Calculated minimum direct gaps for crystals that contain aluminium

Calculations with PBE in Quantum ESPRESSO 7.5 gave the minimum direct gaps for 10 crystals that contain aluminium, which are tabulated below. The calculations were carried out on structures relaxed with PBE+D3(BJ). The column for mean atomic mass followed from the composition alone and did not depend on the calculations.

```
crystal             structure  minimum direct gap (eV)  mean atomic mass (u)
Al8Te2Se3S3              P3m1                     1.18                  50.3
Al4Se3S                  P3m1                     2.18                  47.1
AlBiO3                    R3m                     2.92                  56.8
AlCuF4                   Cmmm                     0.64                  27.8
AlBiO3       cubic perovskite                     2.01                  56.8
AlB3N4                   Imm2                     2.77                  14.4
Al2SeS                    R3m                     2.38                  41.2
Al2Tl2Se3S               P3m1                     0.64                  91.5
AlBiO3                   P4mm                     2.50                  56.8
AlBiO3                    R3c                     2.99                  56.8
```

The values gave no indication of a clear link between the mean atomic mass and the minimum direct gap. Grouping the crystals showed a mean minimum direct gap of 2.60 eV for the 4 that contain oxygen, against 1.63 eV for all others.